**Volume per atom, net spin moment per atom and formation energy of crystals of three elements from calculation**

The table below gives the volume per atom, net spin moment per atom and formation energy for 11 crystals of three elements. All values were obtained from PBE+U calculations carried out in VASP.

\begin{tabular}{lrrr}
\hline
crystal & volume per atom (Å³) & net moment per atom (μB) & formation energy (eV/atom) \\
\hline
Gd9Nb4As (P6\_3/mmc) & 27.83 & 5.168 & -0.07 \\
Gd3Ag2P4 (Pnnm) & 21.88 & 2.346 & -0.91 \\
Mn2Pb4O7 (Cmce) & 16.27 & 0.615 & -1.61 \\
Sr3Co2O5 (Immm) & 14.63 & 0.000 & -2.33 \\
Na8Mn5O10 (Cm) & 14.33 & 0.739 & -1.73 \\
GdRhC2 (P4\_1) & 14.16 & 1.773 & -0.28 \\
Cd4CoO5 (C2/m) & 12.87 & 0.000 & -1.31 \\
CdNiF4 (I4/mcm) & 12.69 & 0.333 & -2.33 \\
Gd2Co17C3 (R-3m) & 11.76 & 0.267 & -0.03 \\
CrGeO3 (P-1) & 10.94 & 0.000 & -2.02 \\
VGa3O6 (R3) & 10.29 & 0.000 & -2.29 \\
\hline
\end{tabular}

Of all entries, the volume per atom is largest for Gd9Nb4As, at 27.83 Å³, and smallest for VGa3O6, at 10.29 Å³. A larger net spin moment per atom is, for most of the crystals, accompanied by a larger volume per atom. This trend is not without exceptions. CdNiF4 has a larger net spin moment per atom than Sr3Co2O5 (0.333 μB against 0.000 μB), yet its volume per atom is smaller (12.69 Å³ against 14.63 Å³).